Crystals that contain indium: calculated mean nearest-neighbour distance and formation energy

For 7 crystals that contain indium I calculated the mean nearest-neighbour distance and formation energy with PET-OMat-S, using UPET. The results are in the table.

| crystal | structure | mean nearest-neighbour distance (Å) | formation energy (eV/atom) |
|---|---|---|---|
| Li2La2GaIn11 | Fmm2 | 3.1875 | -0.3158 |
| In4Sb3P | Pmm2 | 2.7348 | -0.1188 |
| AlGa4In3Sb8 | Pm | 2.7231 | -0.1188 |
| In2Cu2AgAu | P-6m2 | 2.6983 | 0.0706 |
| ScAlIn2N4 | R3m | 2.2316 | -0.5815 |
| InCuPI | I2_12_12_1 | 2.4603 | -0.1920 |
| InN | zinc blende | 2.1870 | 0.0368 |

In this table the formation energy and the mean nearest-neighbour distance showed no clear relation. In2Cu2AgAu had the highest formation energy in the table (0.0706 eV/atom), and ScAlIn2N4 had the lowest formation energy (-0.5815 eV/atom).